The surface energy, minimum direct gap and ionisation energy of films with (110) faces

For 8 films with (110) faces, the table gives the surface energy, minimum direct gap and ionisation energy. The values come from calculations with PBE, carried out in GPAW 26.7.0 with local orbitals.

| crystal | crystal structure | film | surface energy (J/m²) | minimum direct gap (eV) | ionisation energy (eV) |
|---|---|---|---|---|---|
| InAs(110) | zinc blende | 8.7 Å | 0.5 | 0.88 | 4.8 |
| GaSb(110) | zinc blende | 4.4 Å | 0.4 | 1.38 | 4.6 |
| CdS(110) | zinc blende | 16.7 Å | 0.4 | 1.40 | 6.0 |
| MgSnPb4S6(110) | P2/m | 7.2 Å | 0.4 | 1.50 | 5.0 |
| In2Se3(110) | Imm2 | 3.9 Å | 0.3 | 1.93 | 5.5 |
| MgTe(110) | zinc blende | 4.6 Å | 0.3 | 3.06 | 6.0 |
| SiO2(110) | I-4 | 6.3 Å | 1.6 | 3.89 | 7.8 |
| NaCl(110) | rock salt | 4.0 Å | 0.3 | 4.44 | 6.6 |

Where the ionisation energy is higher, the minimum direct gap is usually larger too. CdS(110) and In2Se3(110) form an exception. The ionisation energy of CdS(110) (6.0 eV) is higher than that of In2Se3(110) (5.5 eV). Even so, the minimum direct gap of CdS(110) (1.40 eV) is smaller than that of In2Se3(110) (1.93 eV). Of all crystals in the table, NaCl(110) has the largest minimum direct gap, at 4.44 eV. The smallest minimum direct gap belongs to InAs(110), at 0.88 eV.